For 9 films that contain niobium, we calculated the density of states near the Fermi level and work function with revPBE, using SIESTA. The results are given below. The geometries entering these calculations had been relaxed with PBEsol.

```
crystal	crystal structure	film	DOS within 0.2 eV of the Fermi level (states/eV per atom)	work function (eV)
Hf2NbN3(001)	Immm	14.2 Å	0.429	2.84
Ti3NbCN3(11-20)	R3m	7.6 Å	0.484	2.89
Nb2WMo2(100)	C2/m	13.0 Å	0.656	3.05
Nb2N(10-10)	P-31m	9.1 Å	0.709	3.19
Ta3Nb2N5(10-10)	–	8 Å, Nb at the surface	0.407	3.52
Ta2NbV2C5(001)	Immm	23.0 Å	0.519	3.63
Ta2NbC3(10-10)	P-3m1	5.4 Å	0.343	3.85
NbAlMo(11-20)	P3m1	4.5 Å	1.086	4.00
Nb2VWO8(010)	Cmm2	6.8 Å	0.426	4.71
```

Of the crystals in the table, NbAlMo(11-20) has the highest density of states near the Fermi level (1.086 states/eV per atom) and Ta2NbC3(10-10) the lowest density of states near the Fermi level (0.343 states/eV per atom). No systematic trend connects the work function with the density of states near the Fermi level in the table. Averaged over the 3 crystals that contain tantalum, the density of states near the Fermi level is 0.423 states/eV per atom, against 0.632 states/eV per atom for the other crystals.